Below are 7 crystals that contain sulfur. Their minimum direct gaps were calculated with PBE0. The program was PySCF. Before these calculations, all structures were relaxed with PBE+D3(BJ). Unlike the other values, the mean atomic mass is fixed by the formula.

| crystal | mean atomic mass (u) | minimum direct gap (eV) |
|---|---|---|
| Sb2S3 (R-3m) | 67.94 | 1.1 |
| SeS2 (C2) | 47.70 | 3.1 |
| Mo2SeS3 (P3m1) | 61.18 | 2.5 |
| GaS (P-6m2) | 50.89 | 3.2 |
| SiSeS (P3m1) | 46.37 | 3.0 |
| SnS2 (P6_3mc) | 60.94 | 2.9 |
| WMoS4 (P-6m2) | 68.01 | 2.9 |

The largest minimum direct gap in the table belongs to GaS, at 3.2 eV. The smallest belongs to Sb2S3, at 1.1 eV. The minimum direct gap and the mean atomic mass tend to move in opposite directions. There may be exceptions. An exception is GaS. Its minimum direct gap of 3.2 eV is larger than the 3.0 eV of SiSeS. Its mean atomic mass of 50.89 u is higher than the 46.37 u of SiSeS.